**Selenium vacancies in crystals that contain selenium: maximum shift of a host atom, gap between filled and empty levels and outward shift of the neighbours**

The table below gives the maximum shift of a host atom, gap between filled and empty levels and outward shift of the neighbours of 9 selenium vacancies in crystals that contain selenium, calculated with rVV10 in the unnamed code.

```
crystal      crystal structure                                                                               defect  max. shift of a host atom (Å)  gap between filled and empty levels (eV)  mean outward shift of neighbours (Å)
WMoSe4                    Pmma                                  Se vacancy (next to 2 Mo and 1 W), cell of 23 atoms                          0.075                                      0.35                                 −0.06
TiSnSe4                   P3m1                                           Se vacancy (site 2 of 4), cell of 23 atoms                          0.264                                      0.00                                  0.01
Mo2SeS3                     Pm                                                         Se vacancy, cell of 35 atoms                          0.119                                      0.39                                 −0.02
Zr4Te3Se3S2               P3m1                                           Se vacancy (site 3 of 3), cell of 47 atoms                          0.746                                      0.00                                  0.29
TeSe                        P2                                 Se vacancy (next to 1 Se and 1 Te), cell of 23 atoms                          0.250                                      0.00                                 −0.09
GaIn3Se4                    Cm  Se vacancy (site 1 of 4), +1% biaxial strain in the (10-10) plane, cell of 31 atoms                          0.679                                      0.09                                  0.27
GeSb2Se4                   R3m                                           Se vacancy (site 1 of 4), cell of 27 atoms                          0.411                                      0.00                                  0.20
WMo3Te4Se4                Imm2                                  Se vacancy (next to 1 Mo and 2 W), cell of 23 atoms                          0.193                                      0.46                                 −0.09
Hf5Se9S                   P3m1                                           Se vacancy (site 3 of 9), cell of 44 atoms                          0.349                                      0.00                                  0.32
```

The maximum shift of a host atom ranges from 0.075 Å for the Se vacancy in WMoSe4 up to 0.746 Å for the Se vacancy in Zr4Te3Se3S2. There is a general tendency for the maximum shift of a host atom to be larger where the outward shift of the neighbours is larger, although the pattern is not strict. An exception is the Se vacancy in Mo2SeS3 compared with the Se vacancy in TeSe: although the outward shift of the neighbours of the Se vacancy in Mo2SeS3 is larger (−0.02 Å against −0.09 Å), its maximum shift of a host atom is smaller (0.119 Å against 0.250 Å). Splitting the table, the 3 entries that contain molybdenum average 0.129 Å in maximum shift of a host atom, compared with 0.450 Å for the others.